The table below lists the formation energy and mean nearest-neighbour distance of 8 crystals that contain selenium, as calculated with LDA in VASP. The mean atomic mass requires no calculation of the kind described above, since it is fixed by the formula.

```
crystal             formation energy (eV/atom)  mean nearest-neighbour distance (Å)  mean atomic mass (u)
Hg7Te5SeS (Cm)                          -0.151                                 2.68                 153.8
Bi2Sb2Te2Se3S (Cm)                      -0.238                                 2.83                 118.6
Zn2Cd2Te3Se (R3m)                       -0.358                                 2.61                 102.2
CdSe (P3_221)                           -0.460                                 2.60                  95.7
ZrTiSe4 (P-3m1)                         -1.226                                 2.59                  75.8
MgCdSe2 (P3m1)                          -0.887                                 2.57                  73.7
MgMn2Se4 (spinel)                       -0.479                                 2.44                  64.3
Na2SeO (P6_3mc)                         -0.999                                 2.25                  35.2
```

A general tendency may be observed here: the higher the mean atomic mass, the higher, as a rule, the formation energy. Consider, as a counterexample, ZrTiSe4 and MgMn2Se4. The mean atomic mass is 75.8 u for ZrTiSe4 and 64.3 u for MgMn2Se4, whereas the formation energy is -1.226 eV/atom and -0.479 eV/atom, so the formation energy of ZrTiSe4 is lower despite its higher mean atomic mass. For the 3 crystals that contain tellurium, the mean formation energy amounts to -0.249 eV/atom, compared with -0.810 eV/atom for the remainder of the table. Of the crystals in the table, Hg7Te5SeS has the highest formation energy, at -0.151 eV/atom, and ZrTiSe4 the lowest, at -1.226 eV/atom.